Here are 12 films with (110) faces. The columns show ionisation energy, electron affinity and band gap. These are calculated values. The method is PBEsol, and the program is VASP 6.6.1.

```json
[
  {"crystal": "MgF2(110)", "crystal structure": "rutile", "film": "13.1 Å", "ionisation energy (eV)": 8.9, "electron affinity (eV)": 3.030, "band gap (eV)": 5.90},
  {"crystal": "TiO2(110)", "crystal structure": "rutile", "film": "6.5 Å", "ionisation energy (eV)": 7.5, "electron affinity (eV)": 5.168, "band gap (eV)": 2.37},
  {"crystal": "CdS(110)", "crystal structure": "zinc blende", "film": "18.6 Å", "ionisation energy (eV)": 6.0, "electron affinity (eV)": 4.664, "band gap (eV)": 1.31},
  {"crystal": "Cs2NaFeF6(110)", "crystal structure": "Fm-3m", "film": "12.3 Å", "ionisation energy (eV)": 5.8, "electron affinity (eV)": 4.908, "band gap (eV)": 0.89},
  {"crystal": "AlInP2(110)", "crystal structure": "I-42d", "film": "4.0 Å", "ionisation energy (eV)": 5.7, "electron affinity (eV)": 3.786, "band gap (eV)": 1.95},
  {"crystal": "ZnSiAs2(110)", "crystal structure": "I-42d", "film": "4.0 Å", "ionisation energy (eV)": 5.5, "electron affinity (eV)": 4.364, "band gap (eV)": 1.17},
  {"crystal": "SiTe2(110)", "crystal structure": "I-42d", "film": "11.1 Å", "ionisation energy (eV)": 5.5, "electron affinity (eV)": 4.500, "band gap (eV)": 0.96},
  {"crystal": "AlSb(110)", "crystal structure": "zinc blende", "film": "10.9 Å", "ionisation energy (eV)": 4.9, "electron affinity (eV)": 4.430, "band gap (eV)": 0.43},
  {"crystal": "Si(110)", "crystal structure": "diamond", "film": "11.5 Å, H-capped", "ionisation energy (eV)": 4.6, "electron affinity (eV)": 3.799, "band gap (eV)": 0.84},
  {"crystal": "Pb3SeS2(110)", "crystal structure": "I4/mmm", "film": "9.0 Å", "ionisation energy (eV)": 4.4, "electron affinity (eV)": 3.621, "band gap (eV)": 0.79},
  {"crystal": "LiZnP(110)", "crystal structure": "–", "film": "8 Å, Li at the surface", "ionisation energy (eV)": 4.0, "electron affinity (eV)": 2.769, "band gap (eV)": 1.28},
  {"crystal": "Sc4AlN5(110)", "crystal structure": "I4/m", "film": "14.7 Å", "ionisation energy (eV)": 3.5, "electron affinity (eV)": 3.050, "band gap (eV)": 0.46}
]
```

MgF2(110) has the largest band gap in the table, at 5.90 eV. AlSb(110) has the smallest, at 0.43 eV. The ionisation energy tends to follow the band gap. Crystals whose band gap is larger mostly have an ionisation energy that is higher. LiZnP(110) and Cs2NaFeF6(110) break this trend. LiZnP(110) has the larger band gap of the two, 1.28 eV against 0.89 eV. Yet its ionisation energy is lower: 4.0 eV against 5.8 eV.